For 8 crystals that contain titanium, the maximum atomic spin moment and volume per atom were calculated at the PBE level in Quantum ESPRESSO 7.5. The results are tabulated below.

```
crystal            max. spin moment of an atom (μB)  volume per atom (Å³)
TiFeO3 (R-3)                                    3.4                10.512
Ti2CrCN2 (P3m1)                                 1.8                 9.456
HfTi2VO8 (P422)                                 0.9                10.038
TiV3O8 (Cmmm)                                   0.8                10.133
TiCuBi (P6_3/mmc)                               0.7                18.702
TiCoCu2 (Pmmm)                                  0.7                12.459
TiAlP2 (P-4m2)                                  0.6                21.543
TiAg3 (I4/mmm)                                  0.0                17.391
```

As a rule, where the maximum atomic spin moment was larger, the volume per atom was smaller. Against the tendency, TiFeO3 shows a larger maximum atomic spin moment than HfTi2VO8 (3.4 μB vs. 0.9 μB), while its volume per atom is larger (10.512 Å³ vs. 10.038 Å³). The 3 crystals that contain oxygen had a mean volume per atom of 10.228 Å³, the others one of 15.910 Å³.